Germanium vacancies and their calculated defect formation energy, maximum shift of a host atom and outward shift of the neighbours

The entries in the table are the defect formation energy, maximum shift of a host atom and outward shift of the neighbours of 8 germanium vacancies, computed with PET-MAD-S 1.6 in UPET.

| crystal | crystal structure | defect | defect formation energy (eV) | max. shift of a host atom (Å) | mean outward shift of neighbours (Å) |
|---|---|---|---|---|---|
| Si2GeSn | R3m | Ge vacancy, cell of 27 atoms | 1.350 | 0.5 | -0.363 |
| GeSe2 | – | Ge vacancy, sheet, cell of 35 atoms | 2.139 | 1.1 | 0.181 |
| Si3Ge5Sn2 | Imm2 | Ge vacancy (site 2 of 3), cell of 29 atoms | 2.215 | 1.3 | -0.432 |
| SiGe15 | Pm | Ge vacancy (site 14 of 15), cell of 31 atoms | 2.485 | 0.4 | -0.321 |
| Ge | diamond | Ge vacancy, cell of 31 atoms | 2.523 | 0.4 | -0.384 |
| Nb3Ge | Pm-3n | Ge vacancy, cell of 31 atoms | 2.892 | 0.0 | -0.007 |
| Hf2Ge | I4/mcm | Ge vacancy, cell of 23 atoms | 2.894 | 0.0 | -0.024 |
| SiGe5 | Imm2 | Ge vacancy (next to 3 Ge and 1 Si), cell of 29 atoms | 2.911 | 0.4 | -0.377 |

There is a general tendency in the table for the defect formation energy to be lower when the maximum shift of a host atom is larger. The Ge vacancy in Si3Ge5Sn2 and the Ge vacancy in Si2GeSn go against this trend. The Ge vacancy in Si3Ge5Sn2 has the larger maximum shift of a host atom of the two (1.3 Å against 0.5 Å), yet its defect formation energy, 2.215 eV, is higher than that of the Ge vacancy in Si2GeSn, 1.350 eV.

The defect energies refer to atoms exchanged with the pure elements, and the defects themselves are neutral.